Here are 6 crystals of space group R3m that contain cobalt, each with its maximum atomic spin moment, volume per atom and lattice parameter c. The numbers come from calculations with PBE, run in GPAW 26.7.0.

| crystal | max. spin moment of an atom (μB) | volume per atom (Å³) | c (Å) |
|---|---|---|---|
| Mn2CoAgSb2 | 3.740 | 19.096 | 21.58 |
| Mn2CoAuSb2 | 3.730 | 19.120 | 21.59 |
| Mn2CoCuSb2 | 3.656 | 17.538 | 20.62 |
| Mn2CoPdSb2 | 3.572 | 18.135 | 21.09 |
| CdCoO2 | 2.484 | 14.157 | 17.09 |
| Ta3AlCo8 | 0.506 | 12.513 | 23.21 |

The volume per atom is largest for Mn2CoAuSb2 (19.120 Å³) and smallest for Ta3AlCo8 (12.513 Å³). Crystals with a larger maximum atomic spin moment tend to have a larger volume per atom as well. Mn2CoAgSb2 and Mn2CoAuSb2 break the pattern. The maximum atomic spin moment of Mn2CoAgSb2, 3.740 μB, is larger than the 3.730 μB of Mn2CoAuSb2. Even so, its volume per atom is smaller: 19.096 Å³ against 19.120 Å³. In Mn2CoCuSb2 17.538 Å³, Mn2CoAgSb2 19.096 Å³, Mn2CoAuSb2 19.120 Å³, a single element moves down its group. The volume per atom climbs steadily along the way.

A known trait of PBE is slightly too large volumes. The densities it gives are correspondingly a bit too low. Computing a crystal's properties does not show that it can be made. Several of these crystals exist only on paper.